For 14 crystals that contain silicon, the following table gives the minimum direct gaps as calculated with G0W0@PBE in VASP 6.6.1. The structures used here come from an earlier relaxation with PBE. The mean atomic mass is included for reference and follows from the formula alone.

```
crystal          mean atomic mass (u)  minimum direct gap (eV)
SiO2 (P6_3/mmc)                 20.03                    8.502
ZrSi2O6 (C2)                    27.04                    7.670
TiSi2O6 (C222)                  22.23                    7.248
Al2SiGeO7 (Cm)                  24.24                    6.218
SiC (wurtzite)                  20.05                    4.968
SiC (P-6m2)                     20.05                    3.537
TiSiO4 (Cmmm)                   23.32                    2.789
HfSiC2 (P6_3mc)                 57.65                    1.465
Si7Sn (I-42m)                   39.41                    1.089
SiGe (P2_1/m)                   50.36                    1.083
Si5Ge3 (P3m1)                   44.79                    0.919
SiGe (Ama2)                     50.36                    0.897
SrCaSi (Pnma)                   51.93                    0.883
SiGe (P6_3mc)                   50.36                    0.826
```

If you sort the crystals by mean atomic mass, the minimum direct gap generally falls as you go, if not at every single step. Not every crystal fits, though. ZrSi2O6 has a higher mean atomic mass than SiC (P-6m2) (27.04 u against 20.05 u), yet a larger minimum direct gap (7.670 eV against 3.537 eV). Looking down the minimum direct gap column, the largest value belongs to SiO2 (8.502 eV) and the smallest to SiGe (P6_3mc) (0.826 eV).